**Mean nearest-neighbour distance and surface energy of films that contain aluminium**

Below are mean nearest-neighbour distance and surface energy for 11 films that contain aluminium. All numbers come from SevenNet-l3i5 calculations run in SevenNet.

| crystal | crystal structure | film | mean nearest-neighbour distance (Å) | surface energy (J/m²) |
|---|---|---|---|---|
| Al5GaN6(10-10) | P31m | 9.4 Å | 1.8580 | 2.221 |
| Al2Ru(100) | Fddd | 3.5 Å | 2.3912 | 2.025 |
| AlCo(110) | CsCl type | 6.0 Å | 2.4234 | 1.836 |
| LiAlO2(11-20) | R-3m | 5.7 Å | 1.8607 | 1.804 |
| AlFe3(110) | Fm-3m | 6.1 Å | 2.4341 | 1.744 |
| MnAl2Co(110) | P4/mmm | 7.9 Å | 2.4534 | 1.684 |
| AlPd(001) | P2_13 | 9.8 Å | 2.5464 | 1.278 |
| ScAl3O6(10-10) | P-3m1 | 8.2 Å | 1.8507 | 1.081 |
| AlP(110) | zinc blende | 3.9 Å | 2.3284 | 0.749 |
| Al2AsP(11-20) | P3m1 | 9.8 Å | 2.3808 | 0.721 |
| AlCuTe2(11-20) | R-3m | 7.9 Å | 2.4891 | 0.035 |

- Between AlCuTe2(11-20) (0.035 J/m²) and Al5GaN6(10-10) (2.221 J/m²) lies the whole spread of surface energy in this table.
- The mean nearest-neighbour distance and the surface energy do not follow each other in any clear way here.
- Compare Al5GaN6(10-10) and ScAl3O6(10-10). Their mean nearest-neighbour distances almost match (1.8580 Å, 1.8507 Å), while their surface energies differ clearly (2.221 J/m², 1.081 J/m²).